The maximum zone-centre phonon frequency without LO shift and mean nearest-neighbour distance given here for 10 crystals that contain niobium were calculated, with MACE-MPA-0 as the method and MACE as the code.

| crystal | max. phonon at Γ, no LO shift (cm⁻¹) | mean nearest-neighbour distance (Å) |
|---|---|---|
| NbCrTe4 (Cmmm) | 183.20 | 2.6975 |
| NbGe2 (Pnma) | 279.03 | 2.6661 |
| NbSi2 (Cmcm) | 358.88 | 2.5320 |
| Nb2AsC (P6_3/mmc) | 506.22 | 2.3546 |
| NaTiNb2O6 (P4/mmm) | 675.63 | 2.1617 |
| ZrNbW2N2 (Amm2) | 458.00 | 2.1192 |
| YMg2NbO6 (Cc) | 747.47 | 1.9870 |
| NbGaO4 (P-4m2) | 656.08 | 1.9448 |
| NbWO5 (I4mm) | 847.99 | 1.9176 |
| NbSiO4 (I4_1md) | 779.32 | 1.8135 |

In most cases, the crystal with the higher maximum zone-centre phonon frequency without LO shift has the smaller mean nearest-neighbour distance. Against the tendency, the mean nearest-neighbour distance of Nb2AsC is larger than that of ZrNbW2N2 (2.3546 Å against 2.1192 Å), even though Nb2AsC has the higher maximum zone-centre phonon frequency without LO shift (506.22 cm⁻¹ against 458.00 cm⁻¹). Splitting the table helps here: 5 crystals contain oxygen, with a mean maximum zone-centre phonon frequency without LO shift of 741.30 cm⁻¹, while the other crystals average 357.07 cm⁻¹.